Each row is one of 11 point defects in crystals that contain cadmium, with its calculated change in volume per atom and maximum atomic spin moment. The method was PBE, and the program was the unnamed code.

```
crystal,crystal structure,defect,change in volume (%),max. spin moment of an atom (μB)
CdS,I-4m2,"12.5% Mn, +2% biaxial strain in the (001) plane",-1.9,4.1
Li2Mn3CdO8,R-3m,"Mg-doped, cell of 28 atoms",-1.3,2.3
MgCdS2,P3m1,"Mn-doped, cell of 36 atoms",-1.0,4.1
MnCd2S3,P3m1,"P-doped, cell of 24 atoms",-0.6,4.1
MgZn2CdO4,Amm2,12.5% Ag,-0.2,0.3
V2Cd2O7,C2/m,"F-doped, cell of 33 atoms",-0.1,0.3
ZnCd3O4,P-43m,"Cu-doped, cell of 32 atoms",-0.1,0.6
Zn3CdO4,Pm,"Ag-doped, −1.5% biaxial strain in the (001) plane, cell of 32 atoms",0.4,0.3
MgCdSn2O6,R3,"In-doped, cell of 40 atoms",0.5,0.1
Ca2CdHgS4,P3m1,"As-doped, cell of 32 atoms",1.0,0.4
MgCdSe2,P3m1,"Sb-doped, cell of 36 atoms",1.2,0.2
```

No crystal in the table exceeds Sb-doped MgCdSe2 in change in volume per atom, at 1.2 %. None falls below CdS with 12.5% Mn, at -1.9 %. Where the change in volume per atom is larger, the maximum atomic spin moment is mostly smaller. P-doped MnCd2S3 and Mg-doped Li2Mn3CdO8 go against this. P-doped MnCd2S3 has the larger change in volume per atom (-0.6 % against -1.3 %) but the larger maximum atomic spin moment (4.1 μB against 2.3 μB).